# Calculated band gap, volume per atom and density of crystals that contain selenium

Using r2SCAN-L in VASP, we obtain the band gap, volume per atom and density of 14 crystals that contain selenium. The table below lists the results.

```
crystal	band gap (eV)	volume per atom (Å³)	density (g/cm³)
Cu3AsSeS3 (R3m)	0.00	19.26	4.75
GaSe (I4/mmm)	0.00	20.61	5.99
Cu3AsSe3S (R3m)	0.00	21.02	5.28
Cu3AsSe4 (P-43m)	0.00	21.81	5.53
Ca2SeS (R-3m)	2.40	24.24	3.27
CdCu2SnSe4 (I-42m)	0.00	24.91	5.62
Ga2Ag2TeSe3 (C2)	0.64	26.60	5.62
CdCuAgSnSe4 (I-4)	0.00	26.61	5.60
GaInAg2TeSe3 (P1)	0.47	28.18	5.63
SiSe2 (C222_1)	2.07	28.64	3.60
CsScSe2 (R-3m)	1.55	29.12	4.79
PbSe (Cmcm)	0.19	30.10	7.89
CsYSe2 (R-3m)	2.07	32.30	4.88
Ba2SeS (R-3m)	2.27	34.37	4.66
```

Crystals with a larger band gap tend to have a larger volume per atom as well, though the relation is not strict. The tendency does not hold for Ca2SeS and PbSe. With 2.40 eV against 0.19 eV, Ca2SeS has the larger band gap, yet its volume per atom is smaller: 24.24 Å³ against 30.10 Å³. The mean volume per atom is 20.70 Å³ among the 3 crystals that contain arsenic and 27.79 Å³ among the others. The volume per atom is largest for Ba2SeS, at 34.37 Å³, and smallest for Cu3AsSeS3, at 19.26 Å³.